For each of 6 tellurium-doped crystals, the table gives distance to the site's neighbours and change in volume per atom. Values are results of PBEsol calculations carried out with the unnamed plane-wave code.

```
crystal     crystal structure                      defect  mean distance to neighbours (Å)  change in volume (%)
CaF2                 fluorite  Te-doped, cell of 24 atoms                            2.525                  4.91
Nb3S4                  P6_3/m  Te-doped, cell of 28 atoms                            2.745                  3.75
Th2SbIO2                 P4mm  Te-doped, cell of 24 atoms                            3.410                 -0.99
B                        R-3m  Te-doped, cell of 48 atoms                            2.212                  5.64
Ge                   P6_3/mmc  Te-doped, cell of 72 atoms                            2.735                  1.39
Ga4SnSb2Se              I-42m  Te-doped, cell of 32 atoms                            2.744                  1.10
```

The change in volume per atom ranges from -0.99 % for Te-doped Th2SbIO2 to 5.64 % for Te-doped B. A larger distance to the site's neighbours mostly goes with a smaller change in volume per atom in this set. The tendency does not hold for Te-doped Nb3S4 compared with Te-doped Ge. With a larger distance to the site's neighbours (2.745 Å, against 2.735 Å for Te-doped Ge), Te-doped Nb3S4 has a larger change in volume per atom, 3.75 % against 1.39 %.